The substitution energy and maximum gap near the Fermi level of point defects in crystals that contain zinc

Here we have 10 point defects in crystals that contain zinc. For each one the table gives the substitution energy and maximum gap near the Fermi level. These are calculated values, from r2SCAN runs in the unnamed code.

| crystal | crystal structure | defect | substitution energy (eV) | max. gap near the Fermi level (eV) |
|---|---|---|---|---|
| Zn3Hg2S5 | R3m | As-doped, cell of 30 atoms | 2.5 | 0.716 |
| MgZn5O6 | P3m1 | Ga-doped, cell of 36 atoms | 0.1 | 1.221 |
| MgZnO2 | R-3m | Bi-doped, cell of 32 atoms | 5.3 | 2.056 |
| ZnTe | zinc blende | Hf-doped, cell of 32 atoms | 1.8 | 1.478 |
| ZnS | R3m | Ag-doped, cell of 30 atoms | 2.6 | 2.419 |
| Zn3CdTe2SeS | Cm | Br-doped, cell of 32 atoms | 1.3 | 1.262 |
| ZnI2 | – | Br-doped, sheet, cell of 36 atoms | -0.4 | 3.287 |
| ZnH2O2 | – | Ni-doped, sheet, cell of 45 atoms | 0.8 | 2.331 |
| Zn5Be2Se3S4 | R3m | Sb-doped, cell of 42 atoms | 3.1 | 1.545 |
| Sr2ZnSb2 | Ibam | Te-doped, cell of 30 atoms | -0.6 | 0.241 |

Look at the substitution energy and maximum gap near the Fermi level columns side by side. No clear trend appears in this set. Which crystal has the largest maximum gap near the Fermi level? It is Br-doped ZnI2, at 3.287 eV. The smallest belongs to Te-doped Sr2ZnSb2, at 0.241 eV.

These are neutral defects. Their energies are given for atoms exchanged with the pure elements.